# Calculated maximum atomic spin moment and maximum gap near the Fermi level of point defects in crystals that contain gallium

Calculations with PBEsol in Quantum ESPRESSO 7.5 gave the maximum atomic spin moment and maximum gap near the Fermi level listed here for 12 point defects in crystals that contain gallium.

| crystal | crystal structure | defect | max. spin moment of an atom (μB) | max. gap near the Fermi level (eV) |
|---|---|---|---|---|
| GaInO3 | R32 | Mg-doped, cell of 40 atoms | 0.06 | 1.840 |
| GaHO2 | Pmn2_1 | Mg-doped, cell of 32 atoms | 0.07 | 3.514 |
| Al2GaInO6 | Cm | Cd-doped, cell of 30 atoms | 0.14 | 2.309 |
| Zn2AlGa3O8 | R-3m | Zn-on-Ga antisite, cell of 28 atoms | 0.15 | 2.366 |
| GaPO4 | I-4 | P vacancy, cell of 29 atoms | 0.16 | 2.963 |
| Sc2AlGaN4 | P3m1 | N interstitial, cell of 33 atoms | 0.18 | 1.195 |
| Ga2O3 | R-3c | 8.33% As | 0.31 | 0.612 |
| Al5GaN6 | P31m | 16.7% C | 0.34 | 3.272 |
| AlGa2N3 | I-4m2 | Al vacancy, cell of 29 atoms | 0.43 | 1.814 |
| Al2GaN3 | Cm | Al vacancy (site 4 of 4), cell of 35 atoms | 0.45 | 2.411 |
| LiGaO2 | R-3m | N-doped, cell of 28 atoms | 0.51 | 2.874 |
| ScAlGa2O6 | R3 | 16.7% N | 0.55 | 2.751 |

At the top of the range in maximum gap near the Fermi level stood Mg-doped GaHO2 with 3.514 eV, and at the bottom Ga2O3 with 8.33% As with 0.612 eV. No clear relation between maximum atomic spin moment and maximum gap near the Fermi level showed up in this table.